For 9 crystals of four elements, we report the volume per atom, band gap and density as obtained from calculations with PBEsol, run in the unnamed code. No calculation is needed for the mean atomic mass, which is obtained from the composition given by the formula.

```
crystal      structure  volume per atom (Å³)  mean atomic mass (u)  band gap (eV)  density (g/cm³)
BH8C2N             P-1                   8.6                   4.7           5.15             0.91
Rb2LiAsF6        Fm-3m                  14.6                  36.7           4.54             4.17
SbS2NF6           C2/m                  17.7                  31.4           2.59             2.95
Rb2NaScI6        Fm-3m                  41.0                 100.0           2.19             4.05
K4TaNb3O12        Cmmm                  12.7                  40.4           1.65             5.30
LaCuSeO         P4/nmm                  17.4                  74.4           1.42             7.09
YZnCuP2           P3m1                  17.2                  56.0           0.00             5.41
Ba2CuHgO4       P4/mmm                  17.7                  75.3           0.00             7.06
La4AgAu3Sb8      P-42m                  25.3                 139.3           0.00             9.13
```

As a rule, though not without exceptions, the crystals whose volume per atom is larger are also those whose mean atomic mass is higher. Set against YZnCuP2, SbS2NF6 breaks the pattern: with 17.7 Å³ its volume per atom is larger than the 17.2 Å³ of YZnCuP2, but with 31.4 u its mean atomic mass is lower than the 56.0 u of YZnCuP2. The volume per atom is largest for Rb2NaScI6, with 41.0 Å³, and smallest for BH8C2N, with 8.6 Å³.